### Worked example: mean nearest-neighbour distance and surface energy of films that contain phosphorus

Here are 8 films that contain phosphorus together with their mean nearest-neighbour distance and surface energy. These values are calculated, not measured: the method is PET-OMat-S, and the program is UPET.

| crystal | crystal structure | film | mean nearest-neighbour distance (Å) | surface energy (J/m²) |
|---|---|---|---|---|
| Ni2AsP(010) | C2/m | 3.5 Å | 2.214 | 0.57 |
| Ga3AsP2(100) | I-4m2 | 7.8 Å | 2.382 | 0.66 |
| Ga2AsP(100) | P-4m2 | 13.7 Å | 2.411 | 0.62 |
| AlGa2In2P5(010) | Imm2 | 6.0 Å | 2.420 | 0.73 |
| Li2Zn2AsP(11-20) | R3m | 8.3 Å | 2.453 | 0.49 |
| TaP(11-20) | WC type | 11.5 Å | 2.512 | 2.35 |
| YInP2(11-20) | R-3m | 4.0 Å | 2.582 | 0.60 |
| In2AsP(11-20) | P3m1 | 6.3 Å | 2.586 | 0.47 |

Plotting mean nearest-neighbour distance against surface energy for this table would show a scatter without a clear trend. If we pick out the 5 crystals that contain arsenic, their mean surface energy is 0.56 J/m², compared with 1.23 J/m² for the remaining ones. If we sort by surface energy, TaP(11-20) comes out on top with 2.35 J/m² and In2AsP(11-20) ends up last with 0.47 J/m².